For 8 crystals of two elements, the table gives the maximum zone-centre phonon frequency without LO shift, Young's modulus and elastic constant C11 obtained from PET-OMAD-S calculations in UPET.

```
crystal           max. phonon at Γ, no LO shift (cm⁻¹)  Young's modulus (GPa)  C11 (GPa)
BAs (wurtzite)                                   691.4                  253.8     293.46
MoP (I4_1md)                                     409.1                  237.4     331.55
Ag4Au (R-3m)                                     171.8                  106.0     184.06
Na2O (Pn-3m)                                     438.3                   45.8      40.80
AgI (rock salt)                                   69.6                   33.9      69.29
FeSe2 (Pa-3)                                     303.0                  256.8     315.09
Li2Ga5 (P4/mbm)                                  367.2                   52.0      80.70
LiPb (CsCl type)                                 248.6                   34.6      50.46
```

Where the Young's modulus is higher, the elastic constant C11 is usually higher too. With a Young's modulus of 45.8 GPa, Na2O exceeds AgI (33.9 GPa) in this respect, yet the elastic constant C11 of Na2O, 40.80 GPa, is lower than that of AgI, 69.29 GPa. The Young's modulus ranges from 33.9 GPa for AgI to 256.8 GPa for FeSe2.